Below you find the density of states near the Fermi level and maximum atomic spin moment of 11 point defects in crystals that contain iron. None of these values were measured. They were calculated with LDA in the unnamed plane-wave code.

```json
[
  {"crystal": "MnFe", "crystal structure": "CsCl type", "defect": "12.5% Zn", "DOS within 0.4 eV of the Fermi level (states/eV per atom)": 1.52, "max. spin moment of an atom (μB)": 1.558},
  {"crystal": "TiFe2", "crystal structure": "P6_3/mmc", "defect": "25% V", "DOS within 0.4 eV of the Fermi level (states/eV per atom)": 1.34, "max. spin moment of an atom (μB)": 0.523},
  {"crystal": "Fe7Mo6", "crystal structure": "R-3m", "defect": "16.7% V", "DOS within 0.4 eV of the Fermi level (states/eV per atom)": 1.29, "max. spin moment of an atom (μB)": 0.628},
  {"crystal": "HfFe2", "crystal structure": "cubic Laves", "defect": "25% Zr", "DOS within 0.4 eV of the Fermi level (states/eV per atom)": 1.24, "max. spin moment of an atom (μB)": 1.070},
  {"crystal": "FeCo2Pt", "crystal structure": "C2/m", "defect": "8.33% Ni", "DOS within 0.4 eV of the Fermi level (states/eV per atom)": 1.18, "max. spin moment of an atom (μB)": 2.406},
  {"crystal": "MnFe5Se6", "crystal structure": "P-3m1", "defect": "Sb-doped, cell of 36 atoms", "DOS within 0.4 eV of the Fermi level (states/eV per atom)": 1.06, "max. spin moment of an atom (μB)": 2.877},
  {"crystal": "FeNiPt2", "crystal structure": "P4/mmm", "defect": "Cu-doped, cell of 32 atoms", "DOS within 0.4 eV of the Fermi level (states/eV per atom)": 1.02, "max. spin moment of an atom (μB)": 3.018},
  {"crystal": "MnFeNiPt", "crystal structure": "P4mm", "defect": "Cr-doped, cell of 32 atoms", "DOS within 0.4 eV of the Fermi level (states/eV per atom)": 0.99, "max. spin moment of an atom (μB)": 2.854},
  {"crystal": "Fe3CoB2", "crystal structure": "Fmm2", "defect": "8.33% Mn, +1.6% biaxial strain in the (010) plane", "DOS within 0.4 eV of the Fermi level (states/eV per atom)": 0.92, "max. spin moment of an atom (μB)": 1.636},
  {"crystal": "FeS", "crystal structure": "–", "defect": "25% Li, sheet", "DOS within 0.4 eV of the Fermi level (states/eV per atom)": 0.72, "max. spin moment of an atom (μB)": 0.719},
  {"crystal": "NaFeAs", "crystal structure": "P4/nmm", "defect": "Fe vacancy, cell of 23 atoms", "DOS within 0.4 eV of the Fermi level (states/eV per atom)": 0.58, "max. spin moment of an atom (μB)": 0.155}
]
```

Which crystal has the highest density of states near the Fermi level? The answer is MnFe with 12.5% Zn, with 1.52 states/eV per atom. The lowest density of states near the Fermi level is found for the Fe vacancy in NaFeAs, with 0.58 states/eV per atom. Sorting the crystals by maximum atomic spin moment does not sort them by density of states near the Fermi level. No clear link between the two appears here.